The table lists the formation energy, volume per atom and density of 15 crystals that contain tungsten, calculated with r2SCAN in the unnamed plane-wave code. The mean atomic mass requires no calculation of the crystal. It follows from the formula alone.

| crystal | formation energy (eV/atom) | mean atomic mass (u) | volume per atom (Å³) | density (g/cm³) |
|---|---|---|---|---|
| BaWS4 (I4_1/a) | −1.25 | 75 | 28.857 | 4.3 |
| Li6WGeS8 (P-42m) | −1.03 | 35 | 26.797 | 2.1 |
| V2WCN2 (P3m1) | −0.87 | 54 | 9.239 | 9.8 |
| VWN2 (Imm2) | −0.86 | 66 | 9.365 | 11.6 |
| WMoN (Imma) | −0.24 | 98 | 12.129 | 13.4 |
| Nb2PtIrW2Mo2 (P1) | −0.19 | 142 | 16.046 | 14.7 |
| TaWSi2Ge2 (Amm2) | −0.15 | 94 | 14.738 | 10.6 |
| NbWMo2 (P2/m) | −0.07 | 117 | 16.206 | 12.0 |
| W3N (P6_322) | −0.04 | 141 | 13.216 | 17.8 |
| WMoSiGe (Pmm2) | −0.01 | 95 | 15.337 | 10.3 |
| TiWSiC3 (P3m1) | 0.02 | 49 | 12.095 | 6.8 |
| Ru2WMo (P4/mmm) | 0.08 | 120 | 14.648 | 13.7 |
| TaAlW (P-6m2) | 0.19 | 131 | 16.764 | 12.9 |
| AgPtW3Mo3 (Pmmm) | 0.25 | 143 | 15.630 | 15.2 |
| TaWGe (P3m1) | 0.33 | 146 | 17.290 | 14.0 |

The density ranges from 2.1 g/cm³ for Li6WGeS8 to 17.8 g/cm³ for W3N. A higher mean atomic mass is, for the most part, accompanied by a higher density.

TaWGe and W3N go against this tendency: TaWGe has the higher mean atomic mass of the two (146 u against 141 u), yet its density, 14.0 g/cm³, is lower than that of W3N, 17.8 g/cm³. Although the atoms of TaWGe are heavier, it is the less dense of the two because they take up more room: 17.290 Å³ per atom against 13.216 Å³ for W3N.

The calculations say nothing about whether each of these crystals can be made. Some of them have so far existed only on paper.